# Computed density, formation energy and mean nearest-neighbour distance of crystals that contain titanium

Listed here are 13 crystals that contain titanium with their density, formation energy and mean nearest-neighbour distance. These are calculated values, obtained with PBEsol in Quantum ESPRESSO 7.5, not measurements. The mean atomic mass needs no calculation of this kind, since it is fixed by the formula of each crystal.

```json
[
  {"crystal": "HfTiW2Mo2", "structure": "Imm2", "density (g/cm³)": 12.7, "formation energy (eV/atom)": -0.06, "mean nearest-neighbour distance (Å)": 2.772, "mean atomic mass (u)": 130.99},
  {"crystal": "Hf2TiCN2", "structure": "P3m1", "density (g/cm³)": 11.2, "formation energy (eV/atom)": -1.64, "mean nearest-neighbour distance (Å)": 2.199, "mean atomic mass (u)": 74.15},
  {"crystal": "Hf2TiNbN4", "structure": "Pmmm", "density (g/cm³)": 10.8, "formation energy (eV/atom)": -1.76, "mean nearest-neighbour distance (Å)": 2.183, "mean atomic mass (u)": 69.22},
  {"crystal": "Ti2TaNi3Ge3", "structure": "Amm2", "density (g/cm³)": 9.1, "formation energy (eV/atom)": -0.63, "mean nearest-neighbour distance (Å)": 2.444, "mean atomic mass (u)": 74.52},
  {"crystal": "TiNbNi4", "structure": "F-43m", "density (g/cm³)": 8.5, "formation energy (eV/atom)": -0.28, "mean nearest-neighbour distance (Å)": 2.487, "mean atomic mass (u)": 62.59},
  {"crystal": "HfTi3", "structure": "Imm2", "density (g/cm³)": 7.4, "formation energy (eV/atom)": 0.04, "mean nearest-neighbour distance (Å)": 2.885, "mean atomic mass (u)": 80.52},
  {"crystal": "Ti3TaSi4", "structure": "Pmmm", "density (g/cm³)": 6.3, "formation energy (eV/atom)": -0.54, "mean nearest-neighbour distance (Å)": 2.585, "mean atomic mass (u)": 54.61},
  {"crystal": "TiSiGe", "structure": "P2/c", "density (g/cm³)": 5.6, "formation energy (eV/atom)": -0.58, "mean nearest-neighbour distance (Å)": 2.537, "mean atomic mass (u)": 49.53},
  {"crystal": "Ti2VC3", "structure": "Immm", "density (g/cm³)": 5.3, "formation energy (eV/atom)": -0.80, "mean nearest-neighbour distance (Å)": 2.103, "mean atomic mass (u)": 30.45},
  {"crystal": "KLaTi2O6", "structure": "P4/mmm", "density (g/cm³)": 5.2, "formation energy (eV/atom)": -3.17, "mean nearest-neighbour distance (Å)": 2.090, "mean atomic mass (u)": 36.97},
  {"crystal": "TiSO", "structure": "Cmmm", "density (g/cm³)": 3.8, "formation energy (eV/atom)": -2.11, "mean nearest-neighbour distance (Å)": 2.094, "mean atomic mass (u)": 31.98},
  {"crystal": "CsTi2P2", "structure": "I4/mmm", "density (g/cm³)": 3.8, "formation energy (eV/atom)": -0.82, "mean nearest-neighbour distance (Å)": 2.703, "mean atomic mass (u)": 58.12},
  {"crystal": "TiAl2", "structure": "P-3m1", "density (g/cm³)": 3.5, "formation energy (eV/atom)": -0.15, "mean nearest-neighbour distance (Å)": 2.813, "mean atomic mass (u)": 33.94}
]
```

The mean nearest-neighbour distance ranges from 2.090 Å for KLaTi2O6 to 2.885 Å for HfTi3. Broadly, the mean nearest-neighbour distance follows the formation energy: a higher formation energy mostly goes with a larger mean nearest-neighbour distance. One exception is TiNbNi4. Its formation energy is higher than that of CsTi2P2 (-0.28 eV/atom against -0.82 eV/atom), yet its mean nearest-neighbour distance is smaller (2.487 Å against 2.703 Å).